**Crystals that contain strontium: formation energy, elastic constant C33 and elastic constant C12**

We calculate the formation energy, elastic constant C33 and elastic constant C12 of 8 crystals that contain strontium with optB88-vdW, using SIESTA 5.4.2, and collect the results in the table below.

| crystal | formation energy (eV/atom) | C33 (GPa) | C12 (GPa) |
|---|---|---|---|
| SrZnO2 (P4/mmm) | −2.3116 | 164 | 139.5 |
| SrCuO2 (P4/mmm) | −2.0579 | 169 | 116.9 |
| SrPbF4 (R-3m) | −3.5830 | 116 | 59.7 |
| BaSrF4 (R-3m) | −4.4037 | 117 | 58.5 |
| K2SrSb2O7 (I4/mmm) | −1.9858 | 142 | 39.8 |
| SrC2 (I4/mmm) | −0.1963 | 196 | 29.8 |
| SrGe2 (I4/mmm) | −0.3517 | 128 | 20.2 |
| SrSi2 (I4/mmm) | −0.0626 | 124 | 19.7 |

The formation energy ranges from −4.4037 eV/atom for BaSrF4 to −0.0626 eV/atom for SrSi2. Crystals with a higher formation energy tend to have a lower elastic constant C12, although the trend is not strict. The tendency does not hold for SrZnO2 and BaSrF4. With a formation energy of −2.3116 eV/atom, SrZnO2 exceeds BaSrF4 (−4.4037 eV/atom) in this respect, but its elastic constant C12 of 139.5 GPa is higher than that of BaSrF4, which is 58.5 GPa. Along SrC2 −0.1963 eV/atom, SrSi2 −0.0626 eV/atom, SrGe2 −0.3517 eV/atom, one element descends its group, while the formation energy follows no consistent direction.